We calculated the density, band gap and volume per atom of 10 crystals that contain barium with PBE, using VASP 6.6.1. The results are given in the table.

| crystal | density (g/cm³) | band gap (eV) | volume per atom (Å³) |
|---|---|---|---|
| BaMg3F8 (Cmmm) | 3.92 | 4.7 | 12.8 |
| BaH4Br2O2 (C2/c) | 3.70 | 4.3 | 16.6 |
| Ba3TaGa3Si2O14 (P321) | 5.35 | 3.7 | 14.6 |
| BaTiO3 (P4/mmm) | 5.91 | 1.7 | 13.1 |
| Ba3AlN3 (P6_3/m) | 4.68 | 0.3 | 24.4 |
| BaMg6Cd (Amm2) | 2.97 | 0.0 | 27.7 |
| BaH4 (P6/mmm) | 3.15 | 0.0 | 14.9 |
| Ba3Bi2 (P-4m2) | 5.55 | 0.0 | 49.6 |
| Ba3Hf (Cu3Au type) | 5.50 | 0.0 | 44.5 |
| Ba3Hf (P6_3/mmc) | 5.49 | 0.0 | 44.7 |

The band gap tends to fall as the volume per atom rises. For BaH4Br2O2 and BaTiO3 the order is not as expected. BaH4Br2O2 has a larger volume per atom (16.6 Å³ against 13.1 Å³) and a larger band gap (4.3 eV against 1.7 eV). Ba3AlN3 and BaH4 likewise depart from the trend. Of the two, Ba3AlN3 has the larger volume per atom (24.4 Å³ and 14.9 Å³). The band gap of Ba3AlN3 (0.3 eV) is nonetheless larger than that of BaH4 (0.0 eV). For the 3 crystals that contain oxygen, the mean band gap is 3.2 eV, against 0.7 eV for the rest.